Crystals of space group Cm that contain sulfur: volume per atom and shear modulus

Calculated values of volume per atom and shear modulus for 12 crystals of space group Cm that contain sulfur follow. Method: SevenNet-l3i5+D3(BJ), program: SevenNet.

| crystal | volume per atom (Å³) | shear modulus (GPa) |
|---|---|---|
| Bi2Sb2Te5S | 31.022 | 16 |
| BiSb3Te4SeS | 29.546 | 16 |
| In6Te4SeS | 29.121 | 11 |
| BiSb2AsTe4S2 | 29.007 | 12 |
| Sb6Te6Se2S | 28.913 | 16 |
| MgCd2HgS4 | 24.660 | 14 |
| HfSn2Se4S2 | 24.449 | 17 |
| Mg5Zn3TeSeS6 | 22.754 | 17 |
| Mg2Zn6TeSeS6 | 21.642 | 21 |
| Zn7HgSe2S6 | 21.070 | 24 |
| Sc2AlGaS6 | 19.754 | 29 |
| W3MoSe2S6 | 17.807 | 30 |

Of all entries, W3MoSe2S6 reaches the highest shear modulus (30 GPa), while In6Te4SeS has the lowest (11 GPa). The volume per atom and the shear modulus tend to move in opposite directions across the table. Compare Bi2Sb2Te5S with BiSb2AsTe4S2: volume per atom 31.022 Å³ and 29.007 Å³, shear modulus 16 GPa and 12 GPa. Here the larger volume per atom comes with the higher shear modulus.

These results say nothing about whether each crystal can be made. Some exist only on paper so far.